Results for crystals that contain oxygen: band gaps

The table covers 10 crystals that contain oxygen. Their band gaps were obtained from calculations with HSE06 in Quantum ESPRESSO. Before these calculations, all structures were relaxed with r2SCAN. The mean atomic mass follows directly from the composition and is not a calculated quantity.

```
crystal          band gap (eV)  mean atomic mass (u)
SiO2 (P6_222)             7.50                 20.03
K2ZrO3 (Pnma)             5.25                 36.24
Sc2TaNbO8 (P1)            4.55                 40.98
Al2O3 (R3m)               6.10                 20.39
SiO2 (rutile)             7.62                 20.03
CaNbVO6 (Cm)              4.04                 31.10
SrZrO2 (R3m)              0.88                 52.71
SrO2 (I4/mmm)             4.67                 39.87
ZrO2 (I4_1/amd)           5.52                 41.07
BeO (wurtzite)            9.64                 12.51
```

The band gap ranges from 0.88 eV for SrZrO2 to 9.64 eV for BeO. Band gap and mean atomic mass mostly move in opposite directions in this set.

Compare ZrO2 and CaNbVO6: band gap 5.52 eV and 4.04 eV, mean atomic mass 41.07 u and 31.10 u. Despite the larger band gap, ZrO2 has the higher mean atomic mass. Crystals that contain zirconium, 3 in total, average 3.88 eV in band gap. The remaining crystals average 6.30 eV.